# Calculated band gaps for crystals that contain oxygen

For 11 crystals that contain oxygen the band gaps were computed with HSE06, using VASP 6.6.1, and the results are listed below. The atomic positions and cell shapes were taken from a prior rev-vdW-DF2 relaxation. The average atomic mass is just a consequence of the composition, so it is not an output of the calculations.

| crystal | band gap (eV) | mean atomic mass (u) |
|---|---|---|
| SnO (zinc blende) | 0.000 | 67.35 |
| Lu2Ge2O5 (P-3m1) | 1.414 | 63.91 |
| PbTiO3 (P4mm) | 2.945 | 60.61 |
| Sn2OF2 (C2/m) | 3.279 | 58.28 |
| CuSn2O3 (P4/nmm) | 0.000 | 58.16 |
| Mg2CdPbO4 (P4mm) | 1.287 | 54.03 |
| CdFeO2 (P4/mmm) | 0.000 | 50.06 |
| ZnGe2SnO4 (I4mm) | 1.417 | 49.17 |
| WMo3O12 (Pm) | 2.548 | 41.48 |
| CuO (I4/mmm) | 0.000 | 39.77 |
| NiH2O2 (P-3m1) | 4.643 | 18.54 |

The band gap does not say much about the mean atomic mass here. The two do not follow any clear pattern.